**Formation energy and density of states near the Fermi level of crystals of space group I4/mmm**

For 7 crystals of space group I4/mmm, this entry gives formation energy and density of states near the Fermi level as obtained from PBEsol calculations in SIESTA.

| crystal | formation energy (eV/atom) | DOS within 0.2 eV of the Fermi level (states/eV per atom) |
|---|---|---|
| TaNb4N5 | -1.3865 | 0.5 |
| CaNi2As2 | -0.6789 | 0.5 |
| Hf2Au | -0.4617 | 0.4 |
| TiNbAl2 | -0.3843 | 0.7 |
| Nb2Ru | -0.1739 | 0.9 |
| Fe3Pt2 | -0.0919 | 0.9 |
| PtRh3 | -0.0189 | 1.5 |

Between TaNb4N5, at -1.3865 eV/atom, and PtRh3, at -0.0189 eV/atom, lie all other formation energies of the table. A higher formation energy goes, on the whole, with a higher density of states near the Fermi level. Against the trend, Hf2Au combines a higher formation energy than TaNb4N5 (-0.4617 eV/atom versus -1.3865 eV/atom) with a lower density of states near the Fermi level (0.4 states/eV per atom versus 0.5 states/eV per atom).